The basal-plane phonon-limited resistivity at 300 K, Fermi velocity and density reported here for 9 crystals that contain carbon are calculated values. I obtained them with r2SCAN, as implemented in the unnamed plane-wave code, and list them in the table.

| crystal | structure | basal-plane phonon-limited resistivity at 300 K (μΩ cm) | mean Fermi velocity (×10⁵ m/s) | density (g/cm³) |
|---|---|---|---|---|
| ZrVC | R3m | 37.4 | 3.21 | 6.2 |
| Ti2C | R-3m | 24.8 | 2.99 | 4.5 |
| ZrTiC | R3m | 24.1 | 3.24 | 5.5 |
| TiTaC2 | R3m | 22.5 | 5.24 | 7.7 |
| TaWC | R3m | 20.2 | 5.36 | 15.9 |
| ZrTaC2 | P-4m2 | 17.5 | 5.97 | 8.1 |
| TaNbC2 | P-4m2 | 17.2 | 6.56 | 8.8 |
| V2GaC | R3m | 14.4 | 3.26 | 6.5 |
| AlWC2 | P-6m2 | 8.4 | 8.27 | 8.5 |

As a rule, though not without exception, a crystal with a higher basal-plane phonon-limited resistivity at 300 K has a lower Fermi velocity here. The trend breaks down for TaWC relative to V2GaC. Its basal-plane phonon-limited resistivity at 300 K is higher, at 20.2 μΩ cm against 14.4 μΩ cm, but its Fermi velocity is higher, at 5.36 ×10⁵ m/s against 3.26 ×10⁵ m/s. I find the highest basal-plane phonon-limited resistivity at 300 K for ZrVC (37.4 μΩ cm) and the lowest basal-plane phonon-limited resistivity at 300 K for AlWC2 (8.4 μΩ cm). The 3 crystals that contain zirconium have a mean basal-plane phonon-limited resistivity at 300 K of 26.3 μΩ cm, compared with 17.9 μΩ cm for the remaining ones.